We ran PET-OMAD-S calculations in UPET for 10 crystals that contain silicon. The table gives the resulting elastic constant C44, formation energy, transverse speed of sound and maximum zone-centre phonon frequency without LO shift for each of them.

```
crystal    structure  C44 (GPa)  formation energy (eV/atom)  transverse speed of sound (km/s)  max. phonon at Γ, no LO shift (cm⁻¹)
W2SiC         P4/mmm         23                        0.82                             2.115                                494.45
Si7PbC8        F-43m        171                        0.06                             5.443                                814.84
ZrSi3Ge3C       P3m1         31                        0.00                             3.036                                703.20
TiSi2C3        I-4m2         54                       -0.11                             4.700                                816.28
CaAl2Si2       P-3m1         36                       -0.30                             3.819                                373.55
SrAg2Si2      I4/mmm         55                       -0.35                             2.696                                410.45
GaAuSiSe4        I-4         27                       -0.35                             1.809                                403.78
WSi2          I4/mmm        168                       -0.44                             4.122                                425.45
VW4Si10       I4/mmm        170                       -0.46                             4.279                                424.05
TaVSi2As2       P4mm        109                       -0.55                             3.631                                448.76
```

Crystals with a higher transverse speed of sound mostly have a higher elastic constant C44 as well, though the trend is not strict. Compare TiSi2C3 with WSi2: the transverse speed of sound is higher for TiSi2C3 (4.700 km/s against 4.122 km/s), while the elastic constant C44 is lower (54 GPa against 168 GPa).